The table below gives calculated values of the lattice parameter c and formation energy for 6 crystals of space group I-42m. All calculations used PBE+D3 as implemented in CP2K 2026.2.

```
crystal      c (Å)  formation energy (eV/atom)
Li2HgSiTe4  12.314                       −0.45
SrSn2PbO6    8.456                       −1.74
Ag2HgSiTe4  12.484                       −0.06
CaSn2PbO6    8.399                       −1.73
Au2HgSiTe4  12.122                        0.00
BaSn2PbO6    8.481                       −1.72
```

There is a clear tendency for the lattice parameter c to be larger in crystals whose formation energy is higher. One departure from this trend involves CaSn2PbO6 and SrSn2PbO6: although the formation energy of CaSn2PbO6 is higher (−1.73 eV/atom versus −1.74 eV/atom), its lattice parameter c, 8.399 Å, is smaller than that of SrSn2PbO6, 8.456 Å. For the 3 entries that contain lead, the mean formation energy is −1.73 eV/atom, against −0.17 eV/atom for the others. The formation energy ranges from −1.74 eV/atom for SrSn2PbO6 to 0.00 eV/atom for Au2HgSiTe4.